Below are 16 crystals of 5 elements. Their density, effective electron mass, formation energy and volume per atom come from PBE calculations run in VASP.

```
crystal	density (g/cm³)	electron mass (mₑ)	formation energy (eV/atom)	volume per atom (Å³)
SrNbCrGeO6 (F-43m)	5.448	0.401	-2.1910	12.226
Al3GaInAs3P2 (Cm)	3.899	0.096	-0.4360	23.517
KBe2BO3F2 (R32)	2.285	0.592	-2.8502	12.429
Mg2Al2GaInO8 (Pm)	4.491	0.303	-2.4387	10.962
RbMg2BO3F2 (R32)	2.378	0.570	-2.8132	17.910
Al2Ga2InAs2P3 (Cm)	3.986	0.094	-0.4113	22.951
CdSiGeSnO7 (P1)	5.180	0.291	-1.8545	12.934
AlGaIn2As2P2 (P1)	4.466	0.050	-0.3242	25.008
AlGaIn4As2P4 (Cm)	4.518	0.042	-0.3014	25.413
ScAl2GaB2N6 (Cm)	3.599	1.711	-0.8887	10.545
HfZn4Si2GeN8 (P1)	6.074	0.300	-0.6361	11.633
BaCaZrTiO6 (F-43m)	5.086	0.626	-3.1629	13.467
CsK2ScV2O8 (P-3m1)	3.447	1.305	-2.5951	16.721
BaCaYPO6 (F-43m)	5.198	0.937	-2.7426	12.564
Ba4ZrHfTi2O12 (Amm2)	6.439	0.761	-3.2099	14.270
LuScAlInO6 (R3)	5.909	0.409	-2.8350	12.862
```

The effective electron mass is largest for ScAl2GaB2N6 (1.711 mₑ) and smallest for AlGaIn4As2P4 (0.042 mₑ). As a tendency, the crystals with the larger effective electron masses are those with the lower formation energies, with some exceptions.

This does not hold for ScAl2GaB2N6 against LuScAlInO6. With 1.711 mₑ its effective electron mass is larger than the 0.409 mₑ of LuScAlInO6, but its formation energy is higher: −0.8887 eV/atom compared with −2.8350 eV/atom. With an effective electron mass of 0.303 mₑ for Mg2Al2GaInO8 and 0.300 mₑ for HfZn4Si2GeN8, the two are close in effective electron mass. Their formation energies, −2.4387 eV/atom and −0.6361 eV/atom, are not. Taking only the 3 crystals that contain scandium, the mean effective electron mass comes to 1.142 mₑ, against 0.389 mₑ for the remaining ones. Measured volumes are usually a little smaller than those from PBE, so the calculated densities are a little low.